### Volume per atom and density for a set of crystals of space group P3m1

For 9 crystals of space group P3m1, the table shows the volume per atom and density. These were obtained from r2SCAN calculations in the unnamed plane-wave code. The mean atomic mass follows directly from the formula. No calculation is needed for it. Whether each crystal can be made is not settled by such calculations. Some of them exist only on paper.

| crystal | mean atomic mass (u) | volume per atom (Å³) | density (g/cm³) |
|---|---|---|---|
| Mg3SeS2 | 36.00 | 23.8 | 2.51 |
| MgZrN2 | 35.89 | 12.7 | 4.69 |
| AlIn2As3 | 80.23 | 26.5 | 5.02 |
| YInAsN | 73.16 | 22.8 | 5.33 |
| KLuCdH6 | 36.95 | 11.1 | 5.53 |
| Ga2SbN | 68.80 | 18.9 | 6.04 |
| LaBiTe2F2 | 106.85 | 27.5 | 6.44 |
| AgAuPdSn2 | 129.74 | 20.6 | 10.45 |
| HfNbW2N4 | 86.89 | 10.6 | 13.59 |

The table shows a link between the two properties. A higher mean atomic mass mostly comes with a higher density. AlIn2As3 does not fit the pattern when set beside KLuCdH6. Its mean atomic mass is higher (80.23 u against 36.95 u). Its density is lower (5.02 g/cm³ against 5.53 g/cm³). AlIn2As3 has the heavier atoms, yet it is the less dense of the two. The reason is the volume per atom, 26.5 Å³ for AlIn2As3 and 11.1 Å³ for KLuCdH6. The extra room more than makes up for the extra mass. The density is highest for HfNbW2N4, with 13.59 g/cm³. It is lowest for Mg3SeS2, with 2.51 g/cm³.